# Computed change in volume per atom, substitution energy and distance to the site's neighbours of point defects in crystals that contain silicon

For this part of the report, 15 point defects in crystals that contain silicon were calculated with r2SCAN+D3(BJ) in the unnamed plane-wave code, and their change in volume per atom, substitution energy and distance to the site's neighbours are given in the table.

```
crystal,crystal structure,defect,change in volume (%),substitution energy (eV),mean distance to neighbours (Å)
Ta2Si,I4/mcm,"Ti-doped, cell of 24 atoms",-0.3,-0.310,2.9925
CdCu2SiS4,Pmn2_1,"Cl-doped, cell of 32 atoms",2.9,1.979,2.8299
RuSi,P2_13,"Rh-doped, cell of 32 atoms",0.0,-0.025,2.6828
CdSiAs2,I-42d,"Se-doped, cell of 32 atoms",0.8,0.597,2.5995
CdSiP2,I-42d,"Sb-doped, cell of 32 atoms",3.0,2.351,2.5610
SiTe2,CdI2 type,"As-doped, cell of 54 atoms",-0.8,0.607,2.4771
SrSiO3,cubic perovskite,"S-doped, cell of 40 atoms",8.4,5.708,2.2382
Si2GeN4,Imma,"S-doped, cell of 28 atoms",5.2,4.198,2.2063
SiC,zinc blende,"Au-doped, cell of 54 atoms",1.5,6.486,2.1141
Si2SnC3,Cm,"Al-doped, cell of 24 atoms",1.1,1.083,2.0196
Si3SnC4,P-43m,"Ga-doped, cell of 64 atoms",-0.8,-0.159,2.0050
SiGeSn2O8,Imm2,"Sb-doped, cell of 48 atoms",1.1,2.459,1.9982
SiO2,P4_2/mnm,"Re-doped, cell of 48 atoms",2.7,6.673,1.9423
MgSiN2,P3m1,"C-doped, cell of 36 atoms",0.5,2.768,1.8751
Si4GeC3,P-43m,"B-doped, cell of 64 atoms",-1.1,1.709,1.8665
```

I found that a larger change in volume per atom usually went together with a higher substitution energy. The trend was broken by Rh-doped RuSi and B-doped Si4GeC3: although the change in volume per atom of Rh-doped RuSi (0.0 %) was larger than that of B-doped Si4GeC3 (-1.1 %), its substitution energy (-0.025 eV) was lower than that of B-doped Si4GeC3 (1.709 eV). The substitution energy ranged from -0.310 eV for Ti-doped Ta2Si to 6.673 eV for Re-doped SiO2. Averaged over the 3 crystals that contain oxygen, the substitution energy was 4.947 eV. For the other crystals it was 1.774 eV. The defect energies were for neutral defects, with atoms exchanged with the pure elements.